**Density of states near the Fermi level and mean nearest-neighbour distance for crystals of four elements**

Listed here are 10 crystals of four elements with their density of states near the Fermi level and mean nearest-neighbour distance. All values were calculated with PBEsol in GPAW.

\begin{tabular}{lrrr}
\hline
crystal & structure & DOS within 0.2 eV of the Fermi level (states/eV per atom) & mean nearest-neighbour distance (Å) \\
\hline
Sr2TiNbO6 & P4/mmm & 0.21 & 2.124 \\
Cs2MnTlCl6 & Fm-3m & 0.22 & 2.704 \\
LaTi2RuO6 & Cm & 0.24 & 2.004 \\
YSbTeSe & R3m & 0.49 & 2.917 \\
ScPb2AsS6 & Fm-3m & 0.55 & 2.562 \\
TiCr3Al2C2 & P3m1 & 0.60 & 2.139 \\
Ti2Ta2Cu5Ag & P4mm & 0.71 & 2.616 \\
BaFe2SbP & I4mm & 0.72 & 2.473 \\
NbMoSiC & R3m & 0.86 & 2.259 \\
TaCoRhRu & Pmmm & 0.90 & 2.658 \\
\hline
\end{tabular}

In this set of crystals, the mean nearest-neighbour distance does not follow the density of states near the Fermi level in any clear way. For density of states near the Fermi level, the extremes are TaCoRhRu with 0.90 states/eV per atom and Sr2TiNbO6 with 0.21 states/eV per atom.